The table lists volumes per atom for 17 crystals of space group Pnma, calculated with PBE+U in VASP 6.6.1. The mean atomic mass is given by the formula rather than calculated.

```json
[
  {"crystal": "Mn2AlO3F", "mean atomic mass (u)": 29.12, "volume per atom (Å³)": 13.2},
  {"crystal": "MgFeGeO4", "mean atomic mass (u)": 30.97, "volume per atom (Å³)": 11.7},
  {"crystal": "NaNiCuO2", "mean atomic mass (u)": 35.45, "volume per atom (Å³)": 12.6},
  {"crystal": "VAgF5", "mean atomic mass (u)": 36.26, "volume per atom (Å³)": 16.2},
  {"crystal": "CsNiSO4", "mean atomic mass (u)": 41.09, "volume per atom (Å³)": 19.2},
  {"crystal": "RbCrAgO3", "mean atomic mass (u)": 48.89, "volume per atom (Å³)": 15.9},
  {"crystal": "PrFeO3", "mean atomic mass (u)": 48.95, "volume per atom (Å³)": 12.3},
  {"crystal": "NdCoO3", "mean atomic mass (u)": 50.23, "volume per atom (Å³)": 11.9},
  {"crystal": "MnTlF5", "mean atomic mass (u)": 50.62, "volume per atom (Å³)": 16.3},
  {"crystal": "KCoAg2O3", "mean atomic mass (u)": 51.68, "volume per atom (Å³)": 18.6},
  {"crystal": "ErVO3", "mean atomic mass (u)": 53.24, "volume per atom (Å³)": 11.5},
  {"crystal": "DyNiO3", "mean atomic mass (u)": 53.84, "volume per atom (Å³)": 10.9},
  {"crystal": "ErFeO3", "mean atomic mass (u)": 54.22, "volume per atom (Å³)": 11.3},
  {"crystal": "CrBiO3", "mean atomic mass (u)": 61.79, "volume per atom (Å³)": 12.1},
  {"crystal": "Tl2NiO4", "mean atomic mass (u)": 75.92, "volume per atom (Å³)": 15.3},
  {"crystal": "CsEuBr3", "mean atomic mass (u)": 104.92, "volume per atom (Å³)": 42.1},
  {"crystal": "Gd2TmRu", "mean atomic mass (u)": 146.12, "volume per atom (Å³)": 27.0}
]
```

A plot of mean atomic mass against volume per atom for these crystals would show scatter rather than a trend. Mean volume per atom: 13.6 Å³ for the 13 crystals that contain oxygen, 25.4 Å³ for the remaining ones.